We report the bulk modulus and Poisson's ratio of 8 crystals that contain copper. All values were computed with EAM in LAMMPS 22 Jul 2025.

| crystal | structure | bulk modulus (GPa) | Poisson's ratio |
|---|---|---|---|
| Co5Cu3 | R-3m | 158 | 0.326 |
| Al3Cu4 | C2/m | 148 | 0.336 |
| Co4NiCu5Pt2 | Pmm2 | 162 | 0.346 |
| NiCu2Pt | Pmm2 | 170 | 0.349 |
| Cu7Ag | P-6m2 | 136 | 0.365 |
| Cu4AgPt | Cm | 97 | 0.367 |
| Fe3Cu5 | P4mm | 130 | 0.368 |
| Al3Cu4Ag3 | P3m1 | 111 | 0.372 |

We observe an inverse trend between the bulk modulus and the Poisson's ratio. Exceptions may occur. NiCu2Pt and Co5Cu3 run against this trend. NiCu2Pt has the higher bulk modulus (170 GPa against 158 GPa). Yet its Poisson's ratio is higher (0.349 against 0.326). We separate the 3 crystals that contain silver from the rest. Their mean Poisson's ratio is 0.368, against 0.345 for the others. The Poisson's ratio reaches its maximum of 0.372 for Al3Cu4Ag3. Its minimum, 0.326, belongs to Co5Cu3.